The table below lists the formation energy and band gap of 7 crystals of space group P-3, which I calculated with r2SCAN in GPAW 26.7.0. The mean atomic mass was not a result of the calculations but followed from the formula.

```
crystal      formation energy (eV/atom)  band gap (eV)  mean atomic mass (u)
Ba3Si6N2O12                       -2.87           5.35                 34.80
Cs3BiAs2F18                       -2.56           4.00                 45.81
K2TeO3                            -1.67           3.90                 42.30
Cs3Bi2AsF18                       -2.49           3.75                 51.40
Na2TeO3                           -1.61           3.64                 36.93
ZnSiCl6                           -1.14           2.21                 38.27
NiAuF6                            -1.43           0.00                 46.21
```

There was a general tendency for a larger band gap to go with a lower formation energy. This did not hold for K2TeO3 compared with Cs3Bi2AsF18. With a larger band gap of 3.90 eV against 3.75 eV, K2TeO3 still had a higher formation energy, -1.67 eV/atom against -2.49 eV/atom. Some of these crystals exist only on paper, and calculations like these did not tell whether all of them can be made.